The band gaps of crystals that contain oxygen, as calculated

Below, the band gaps are listed for 11 crystals that contain oxygen. These values were obtained from calculations with HSEsol in VASP 6.6.1. Structural relaxation had been carried out beforehand with PBE. The mean atomic mass is not a result of the calculations but follows directly from the formula.

| crystal | structure | band gap (eV) | mean atomic mass (u) |
|---|---|---|---|
| SiO2 | Pna2_1 | 7.34 | 20.0 |
| K2CO3 | C2/c | 5.44 | 23.0 |
| TiO2 | P6_222 | 4.89 | 26.6 |
| CdTiO3 | R-3 | 4.45 | 41.7 |
| KScTi2O6 | Amm2 | 3.99 | 27.6 |
| Mg3ZnO4 | Pm-3m | 3.86 | 25.3 |
| TiSi2SnO8 | Imm2 | 3.50 | 29.2 |
| TiSi2SnO8 | Pmmn | 3.46 | 29.2 |
| SrTiO3 | Amm2 | 3.42 | 36.7 |
| WMoO6 | P4mm | 1.14 | 47.0 |
| BaCo2Bi2O | P4/mmm | 0.00 | 114.9 |

Where the mean atomic mass is higher, the band gap is mostly smaller. An exception is seen with CdTiO3 and TiSi2SnO8 (Imm2): CdTiO3 has the higher mean atomic mass (41.7 u against 29.2 u), yet its band gap (4.45 eV) is larger than that of TiSi2SnO8 (Imm2) (3.50 eV). The band gap is largest for SiO2 (7.34 eV) and smallest for BaCo2Bi2O (0.00 eV).